Point defects in crystals that contain iron: maximum atomic spin moment and density of states near the Fermi level

Calculations with optB88-vdW in SIESTA gave the maximum atomic spin moment and density of states near the Fermi level of 8 point defects in crystals that contain iron, which are listed here. Prior to these calculations, the structures were relaxed with PBEsol.

```
crystal    crystal structure                                         defect  max. spin moment of an atom (μB)  DOS within 0.4 eV of the Fermi level (states/eV per atom)
Fe3Co2Ni              P4/mmm            Co-on-Ni antisite, cell of 24 atoms                             2.739                                                      1.006
Fe3C                    Pnma                                        12.5% B                             1.906                                                      0.959
Fe5Ni3                  C222  10% Zn, +2% biaxial strain in the (001) plane                             2.538                                                      0.948
Fe2P                   P-62m      P vacancy (site 2 of 2), cell of 26 atoms                             2.233                                                      0.923
Fe3N                  P6_322               C interstitial, cell of 25 atoms                             2.010                                                      0.920
FeNi3             Cu3Au type                     Hf-doped, cell of 32 atoms                             2.768                                                      0.904
Fe2Co3Ni3              P-4m2                                       8.33% Li                             2.622                                                      0.901
MnFe2NiB2               Fmm2                     Cu-doped, cell of 36 atoms                             2.084                                                      0.745
```

The density of states near the Fermi level varies without clear dependence on the maximum atomic spin moment in this table. At 1.006 states/eV per atom, the density of states near the Fermi level of the Co-on-Ni antisite in Fe3Co2Ni is the highest in the set. That of Cu-doped MnFe2NiB2, 0.745 states/eV per atom, is the lowest.